**Computed mean nearest-neighbour distance and formation energy for crystals that contain sulfur**

The table below lists the mean nearest-neighbour distance and formation energy of 11 crystals that contain sulfur, all calculated with LDA in CP2K.

| crystal | structure | mean nearest-neighbour distance (Å) | formation energy (eV/atom) |
|---|---|---|---|
| Si2SeS3 | Cm | 2.1493 | −0.6440 |
| CoMoSe2S2 | Cm | 2.3033 | −0.5064 |
| VS2 | R-3m | 2.3094 | −1.1369 |
| ZrTiSn2S8 | P2 | 2.4469 | −1.0000 |
| TiSn3TeSe3S4 | R3m | 2.5390 | −0.5495 |
| In2CdS4 | spinel | 2.5392 | −0.7324 |
| Hg2SeS | P3m1 | 2.5530 | −0.2270 |
| Zn3InSe3S | P4/mmm | 2.6303 | −0.4749 |
| Sb2As2Te3S3 | Cm | 2.6356 | −0.1100 |
| Bi4Se5S | C2/m | 2.8694 | −0.3420 |
| Pb6Te2Se3S | Pm | 3.0002 | −0.4705 |

The mean nearest-neighbour distance spans the range from 2.1493 Å for Si2SeS3 to 3.0002 Å for Pb6Te2Se3S. Where the mean nearest-neighbour distance is larger, the formation energy is usually higher as well. One pair that breaks the pattern is In2CdS4 and CoMoSe2S2. Although In2CdS4 has a larger mean nearest-neighbour distance (2.5392 Å, compared with 2.3033 Å for CoMoSe2S2), its formation energy is lower (−0.7324 eV/atom, compared with −0.5064 eV/atom). CoMoSe2S2 and VS2 have almost the same mean nearest-neighbour distance, 2.3033 Å and 2.3094 Å, yet their formation energy differs clearly: −0.5064 eV/atom against −1.1369 eV/atom. Whether all of these crystals can be made is a question that calculations of this sort leave open. Some have never existed outside a computer.